# Formation energies for a set of crystals that contain silver

For this exercise we took 11 crystals that contain silver and calculated their formation energies with r2SCAN, using VASP. The results are in the table. The mean atomic mass depended only on the formula, so it was not part of the calculated results.

| crystal | formation energy (eV/atom) | mean atomic mass (u) |
|---|---|---|
| Ag3Sn4 (I4/mmm) | 0.15 | 114 |
| Ag2AuBi (F-43m) | 0.14 | 155 |
| InCuAg (P-6m2) | 0.08 | 95 |
| In2Ag3 (R-3m) | 0.03 | 111 |
| In8Ag3Au (Pm-3m) | −0.12 | 120 |
| In3Ni2Ag (Cmmm) | −0.14 | 95 |
| LiIn2Ag2 (R-3m) | −0.15 | 90 |
| ScAgSn (half-Heusler) | −0.49 | 91 |
| Ag5Br4F (I4/mmm) | −0.61 | 88 |
| LaAgTeO (P3m1) | −1.69 | 98 |
| LaAgO3 (cubic perovskite) | −1.76 | 59 |

The highest formation energy in the table belonged to Ag3Sn4, with 0.15 eV/atom, and the lowest to LaAgO3, with −1.76 eV/atom. The mean atomic mass and the formation energy tended to move together. Crystals whose mean atomic mass was higher mostly had a formation energy that was higher. The trend did not hold for every pair. LaAgTeO had the higher mean atomic mass (98 u against 90 u), yet its formation energy (−1.69 eV/atom) was lower than that of LiIn2Ag2 (−0.15 eV/atom). We split the table into two groups. The 5 crystals that contain indium had a mean formation energy of −0.06 eV/atom, and the rest had a mean of −0.71 eV/atom.